The following table summarizes the density of states near the Fermi level and work function of 6 films that contain tin, as calculated with CP2K 2026.2 at the rev-vdW-DF2 level. The atomic positions and cell parameters had been optimized with PBE before these calculations were performed.

\begin{tabular}{lrrrr}
\hline
crystal & crystal structure & film & DOS within 0.2 eV of the Fermi level (states/eV per atom) & work function (eV) \\
\hline
CuAuSn2(10-10) & P-3m1 & 7.5 Å & 0.56 & 4.338 \\
AuSn4(001) & Ccce & 6.7 Å & 0.55 & 4.114 \\
AuPdSn8(010) & – & 12 Å, Sn at the surface & 0.46 & 4.155 \\
Si3SnC2(11-20) & P3m1 & 5.3 Å & 0.39 & 4.757 \\
SnGeSiC(11-20) & P3m1 & 5.6 Å & 0.37 & 4.780 \\
Si2Ge2SnC(100) & Imm2 & 5.8 Å & 0.30 & 4.958 \\
\hline
\end{tabular}

The highest density of states near the Fermi level in the table is found for CuAuSn2(10-10) (0.56 states/eV per atom), and the lowest for Si2Ge2SnC(100) (0.30 states/eV per atom). On the whole, crystals with a larger work function are found to have a lower density of states near the Fermi level.

This tendency does not hold for CuAuSn2(10-10) and AuSn4(001). Although CuAuSn2(10-10) has the larger work function of the two (4.338 eV against 4.114 eV), its density of states near the Fermi level, 0.56 states/eV per atom, is higher than that of AuSn4(001), 0.55 states/eV per atom. A mean density of states near the Fermi level of 0.35 states/eV per atom is obtained for the 3 crystals that contain carbon, and one of 0.52 states/eV per atom for the remaining crystals.